Below you'll find density and mean nearest-neighbour distance for 21 crystals of space group P6/mmm. These are calculated values (rSCAN, run in VASP). The mean atomic mass column comes straight from the formula, not from the calculations.

```json
[
  {"crystal": "YRh5", "density (g/cm³)": 10.037, "mean nearest-neighbour distance (Å)": 2.666, "mean atomic mass (u)": 100.58},
  {"crystal": "YNi5", "density (g/cm³)": 8.027, "mean nearest-neighbour distance (Å)": 2.466, "mean atomic mass (u)": 63.73},
  {"crystal": "LiC6", "density (g/cm³)": 2.249, "mean nearest-neighbour distance (Å)": 1.558, "mean atomic mass (u)": 11.29},
  {"crystal": "NbB2", "density (g/cm³)": 6.887, "mean nearest-neighbour distance (Å)": 2.006, "mean atomic mass (u)": 38.18},
  {"crystal": "FeSb", "density (g/cm³)": 7.830, "mean nearest-neighbour distance (Å)": 2.710, "mean atomic mass (u)": 88.80},
  {"crystal": "SrPt5", "density (g/cm³)": 15.700, "mean nearest-neighbour distance (Å)": 2.770, "mean atomic mass (u)": 177.17},
  {"crystal": "LaPd5", "density (g/cm³)": 10.081, "mean nearest-neighbour distance (Å)": 2.755, "mean atomic mass (u)": 111.83},
  {"crystal": "LaCu5", "density (g/cm³)": 8.113, "mean nearest-neighbour distance (Å)": 2.597, "mean atomic mass (u)": 76.11},
  {"crystal": "LaCo5", "density (g/cm³)": 8.241, "mean nearest-neighbour distance (Å)": 2.512, "mean atomic mass (u)": 72.26},
  {"crystal": "BaAu5", "density (g/cm³)": 13.868, "mean nearest-neighbour distance (Å)": 2.911, "mean atomic mass (u)": 187.03},
  {"crystal": "TiB2", "density (g/cm³)": 4.525, "mean nearest-neighbour distance (Å)": 1.955, "mean atomic mass (u)": 23.16},
  {"crystal": "YP2", "density (g/cm³)": 4.498, "mean nearest-neighbour distance (Å)": 2.608, "mean atomic mass (u)": 50.28},
  {"crystal": "BaSrPt10", "density (g/cm³)": 15.778, "mean nearest-neighbour distance (Å)": 2.773, "mean atomic mass (u)": 181.31},
  {"crystal": "TaB2", "density (g/cm³)": 12.284, "mean nearest-neighbour distance (Å)": 2.000, "mean atomic mass (u)": 67.52},
  {"crystal": "MoB2", "density (g/cm³)": 7.453, "mean nearest-neighbour distance (Å)": 1.962, "mean atomic mass (u)": 39.19},
  {"crystal": "YSi2", "density (g/cm³)": 4.221, "mean nearest-neighbour distance (Å)": 2.590, "mean atomic mass (u)": 48.36},
  {"crystal": "AlB2", "density (g/cm³)": 3.212, "mean nearest-neighbour distance (Å)": 1.940, "mean atomic mass (u)": 16.20},
  {"crystal": "VB2", "density (g/cm³)": 5.174, "mean nearest-neighbour distance (Å)": 1.912, "mean atomic mass (u)": 24.19},
  {"crystal": "BaPt5", "density (g/cm³)": 15.853, "mean nearest-neighbour distance (Å)": 2.783, "mean atomic mass (u)": 185.46},
  {"crystal": "YB2", "density (g/cm³)": 5.068, "mean nearest-neighbour distance (Å)": 2.170, "mean atomic mass (u)": 36.84},
  {"crystal": "LaFe3Si2", "density (g/cm³)": 6.524, "mean nearest-neighbour distance (Å)": 2.538, "mean atomic mass (u)": 60.44}
]
```

Broadly, the crystals with a larger mean nearest-neighbour distance are the ones with a higher mean atomic mass, though there are exceptions. One exception is YP2 compared with LaCo5: the mean nearest-neighbour distance of YP2 is larger (2.608 Å against 2.512 Å), but its mean atomic mass is lower, at 50.28 u against 72.26 u. LaPd5 and BaPt5 have nearly the same mean nearest-neighbour distance (2.755 Å and 2.783 Å), but clearly different values of mean atomic mass: 111.83 u and 185.46 u.